### Table of gap between filled and empty levels and maximum atomic spin moment for point defects in crystals that contain caesium

For 7 point defects in crystals that contain caesium, the gap between filled and empty levels and maximum atomic spin moment were calculated with HSE06 using VASP 6.6.1. The results are given in the table below. Structural relaxation had been carried out beforehand with PBEsol, and those structures were used without change.

```
crystal	crystal structure	defect	gap between filled and empty levels (eV)	max. spin moment of an atom (μB)
Cs2YAgCl6	Fm-3m	Ce-doped, cell of 40 atoms	4.691	0.984
Cs2TiF6	P-3m1	8.33% O	3.421	0.755
CsCl	rock salt	Se-doped, cell of 32 atoms	1.529	0.513
Cs2ReCl6	Fm-3m	S-doped, cell of 36 atoms	1.210	2.599
Cs2AlAgCl6	Fm-3m	Ag vacancy, cell of 39 atoms	0.283	0.139
Cs2CuAuO2	C2/m	Zn-doped, cell of 36 atoms	0.125	0.066
Cs2SnI5Br	I4mm	I vacancy (site 2 of 2), cell of 35 atoms	0.000	0.098
```

The maximum atomic spin moment was largest for S-doped Cs2ReCl6 (2.599 μB) and smallest for Zn-doped Cs2CuAuO2 (0.066 μB). Crystals with a larger maximum atomic spin moment generally had a larger gap between filled and empty levels, although the trend was not strict. An exception was S-doped Cs2ReCl6, whose maximum atomic spin moment of 2.599 μB exceeded the 0.755 μB of Cs2TiF6 with 8.33% O, while its gap between filled and empty levels of 1.210 eV was smaller than the 3.421 eV of Cs2TiF6 with 8.33% O. For the 4 crystals that contain chlorine, the maximum atomic spin moment averaged 1.059 μB. The other crystals averaged 0.306 μB.